The table below gives the electron affinity, band gap and ionisation energy of 10 films that contain tin, as calculated with PBE in SIESTA.

```
crystal            crystal structure                     film  electron affinity (eV)  band gap (eV)  ionisation energy (eV)
Ge2Sn3O10(001)                     –   8 Å, Ge at the surface                     6.9          0.322                    7.23
ZnSnO3(100)                     C2/m                   12.6 Å                     5.7          0.450                    6.14
TiSnSe4(110)                    Imma                    5.3 Å                     5.2          0.309                    5.46
Sn2SeS(100)                   Pmn2_1                    8.2 Å                     4.0          0.939                    4.94
SiGe3Sn2(010)                     Cm          4.3 Å, H-capped                     3.1          1.814                    4.90
Ge4SnTe4S(11-20)                 R3m                    6.3 Å                     4.1          0.733                    4.87
SiSn(110)                zinc blende          6.4 Å, H-capped                     3.3          1.444                    4.72
Ge2Sn(11-20)                   P-3m1          8.6 Å, H-capped                     3.8          0.629                    4.41
Ge2SnTe3(11-20)                    –  13 Å, Sn at the surface                     3.7          0.233                    3.92
ZrHfNi2Sn2(11-20)                R3m                    4.3 Å                     3.5          0.325                    3.87
```

Where the ionisation energy is higher, the electron affinity is mostly larger too. This does not hold for SiGe3Sn2(010) and Ge2Sn(11-20). The ionisation energy of SiGe3Sn2(010) is higher (4.90 eV against 4.41 eV), but its electron affinity is smaller, at 3.1 eV against 3.8 eV.

Another case of this kind is given by SiSn(110) and Ge2SnTe3(11-20). The ionisation energy of SiSn(110) is higher, at 4.72 eV against 3.92 eV, but the electron affinity of SiSn(110) is smaller, with 3.3 eV compared with 3.7 eV for Ge2SnTe3(11-20). The largest electron affinity in the table is found for Ge2Sn3O10(001) (6.9 eV), and the smallest for SiGe3Sn2(010) (3.1 eV).